A table of calculated densities for crystals of space group Pbcn that contain oxygen

We calculated the densities of 6 crystals of space group Pbcn that contain oxygen with PBE, using VASP 6.6.1, and collected the results in the table below. The mean atomic mass was not a result of the calculations but followed from the chemical formula.

```
crystal  mean atomic mass (u)  density (g/cm³)
SiO2                    20.03              4.2
SnO2                    50.24              6.7
PbO2                    79.73              9.2
Hf2O                   124.33             13.4
Al2O3                   20.39              4.0
TiO2                    26.62              4.2
```

The mean atomic mass tended to rise with the density. Against this tendency, the density of SiO2 (4.2 g/cm³) exceeded that of Al2O3 (4.0 g/cm³), while the mean atomic mass of SiO2, at 20.03 u, was lower than that of Al2O3, at 20.39 u. Although its atoms were heavier, Al2O3 was the less dense of the two, because they took up more room (8.57 Å³ per atom against 7.89 Å³ for SiO2). Since density is the mean atomic mass divided by the volume per atom, this accounted for the difference.